Crystals that contain platinum compared by volumes per atom

For 13 crystals that contain platinum the table gives volumes per atom. The numbers were calculated with EAM, run in LAMMPS. No calculation is needed for the mean atomic mass, since the formula fixes it.

| crystal | mean atomic mass (u) | volume per atom (Å³) |
|---|---|---|
| AlAgPt2W12 (P2/m) | 171 | 16.727 |
| TiPtMo2 (P4_2/mmc) | 109 | 16.368 |
| AgAu5Pt6 (I4mm) | 189 | 16.014 |
| Pd7PtMo4 (C2) | 110 | 15.717 |
| Al2CoPt2 (Imm2) | 101 | 14.465 |
| CuPt3 (I4/mmm) | 162 | 13.920 |
| CoNi4Pd8Pt3 (R3m) | 108 | 13.807 |
| CoNi2Pt3 (C2/m) | 127 | 12.745 |
| Cu3Pt (Cu3Au type) | 96 | 11.799 |
| Fe5Ni4Pt (Pmmm) | 71 | 11.541 |
| Fe2Co2NiPt (P4/mmm) | 81 | 11.535 |
| Fe9CoPt2 (C2/m) | 79 | 11.513 |
| FeCo2Ni4Pt (P4mm) | 75 | 11.284 |

Looking at volume per atom, the range runs from 11.284 Å³ for FeCo2Ni4Pt up to 16.727 Å³ for AlAgPt2W12. On the whole, the crystals with a larger volume per atom are also the ones with a higher mean atomic mass. Compare TiPtMo2 and CuPt3. The volume per atom of TiPtMo2 is larger (16.368 Å³ against 13.920 Å³), but its mean atomic mass is lower (109 u against 162 u). A further case that does not fit is Al2CoPt2 against CoNi2Pt3. Here Al2CoPt2 has the larger volume per atom, 14.465 Å³ to 12.745 Å³, but its mean atomic mass is lower, 101 u to 127 u. CuPt3 and CoNi4Pd8Pt3 match in volume per atom, 13.920 Å³ to 13.807 Å³, yet differ clearly in mean atomic mass, 162 u to 108 u. Averaged over the 4 crystals that contain iron, the volume per atom is 11.468 Å³, against 14.618 Å³ for the rest.